This table brings together the mean nearest-neighbour distance and density of 14 crystals that contain vanadium. The numbers come from calculations with SevenNet-0 in SevenNet. One column, the mean atomic mass, is simply worked out from the formula rather than calculated.

```
crystal      structure  mean nearest-neighbour distance (Å)  density (g/cm³)  mean atomic mass (u)
Ti3VSi8           Amm2                                 2.50              4.1                    35
VP           NiAs type                                 2.39              5.1                    41
CsVCuN2          P-4m2                                 2.18              5.4                    55
BiVO4         I4_1/amd                                 1.86              6.0                    54
NbV2N3             P-6                                 1.96              6.3                    39
VMn2Al         Heusler                                 2.52              6.3                    47
Nb3VC4           Pm-3m                                 2.22              7.2                    47
TaVPC            P-6m2                                 2.28              7.3                    69
VMn3In2B4           Cm                                 2.10              7.5                    49
VMoGe4          P2_1/m                                 2.58              7.7                    73
VTl2CS           P-6m2                                 2.46              8.3                   101
TaVGe4          Pmc2_1                                 2.61              8.9                    87
HfV2       cubic Laves                                 2.74              9.5                    93
VWN2             P-6m2                                 2.13             11.4                    66
```

The density spans from 4.1 g/cm³ for Ti3VSi8 up to 11.4 g/cm³ for VWN2. The density and the mean atomic mass follow each other fairly well. A higher density usually means a higher mean atomic mass. Compare Nb3VC4 with CsVCuN2: the density is higher for Nb3VC4 (7.2 g/cm³ against 5.4 g/cm³), while the mean atomic mass is lower (47 u against 55 u). For CsVCuN2 the atoms are heavier than for Nb3VC4, yet the density is lower. The larger volume per atom explains this: 17.021 Å³ for CsVCuN2 against 10.962 Å³ for Nb3VC4.

The calculations cover every crystal listed, but they don't show whether each one can be made, and some exist only on paper so far.